# Calculated maximum atomic spin moment and minimum direct gap of crystals of three elements

For 8 crystals of three elements, the maximum atomic spin moment and minimum direct gap were calculated in SIESTA with PBEsol+U. The results are tabulated here. Before these calculations, each structure was relaxed with PBEsol. Unlike the other columns, the mean atomic mass follows directly from the formula.

| crystal | max. spin moment of an atom (μB) | minimum direct gap (eV) | mean atomic mass (u) |
|---|---|---|---|
| MgCr2O4 (I4_1/amd) | 2.767 | 2.596 | 27 |
| MnGa2O4 (spinel) | 4.659 | 1.871 | 37 |
| MnSnO3 (R-3) | 4.543 | 0.866 | 44 |
| MgMnO3 (R-3) | 2.829 | 2.643 | 25 |
| MnZnO3 (R-3) | 2.843 | 2.283 | 34 |
| ZnCr2O4 (I4_1/amd) | 2.772 | 2.471 | 33 |
| CaMnO3 (R-3) | 2.849 | 2.424 | 29 |
| CaCr2O4 (I4_1/amd) | 2.770 | 2.935 | 30 |

Of all entries, MnGa2O4 shows the largest maximum atomic spin moment (4.659 μB) and MgCr2O4 the smallest maximum atomic spin moment (2.767 μB). A larger maximum atomic spin moment mostly goes with a smaller minimum direct gap in this table. MnGa2O4 has a larger maximum atomic spin moment than MnSnO3 (4.659 μB against 4.543 μB). Its minimum direct gap is nevertheless larger: 1.871 eV against 0.866 eV. Mean maximum atomic spin moment: 2.770 μB for the 3 crystals that contain chromium, 3.545 μB for the rest.